**Results for single layers, band gap, energy above the bulk and work function**

For 7 single layers I computed the band gap, energy above the bulk and work function with LDA in CP2K, and the results are collected in the table below.

\begin{tabular}{lrrr}
\hline
crystal & band gap (eV) & energy above the bulk (J/m²) & work function (eV) \\
\hline
GaCuI4 & 0.00 & 0.142 & 5.09 \\
ZrTe5 & 0.00 & 0.167 & 4.67 \\
CrTe2 & 0.00 & 0.435 & 5.31 \\
CrPSe4 & 0.00 & 0.205 & 5.17 \\
GeBi2I2 & 0.00 & 0.160 & 5.02 \\
GaSbTe3 & 0.00 & 0.313 & 5.14 \\
MoSO & 0.00 & 0.330 & 5.43 \\
\hline
\end{tabular}

On the whole, a larger work function goes along with a higher energy above the bulk in this set. This does not hold for GaCuI4 and ZrTe5: the work function of GaCuI4 is larger (5.09 eV compared with 4.67 eV), but its energy above the bulk is lower, 0.142 J/m² against 0.167 J/m².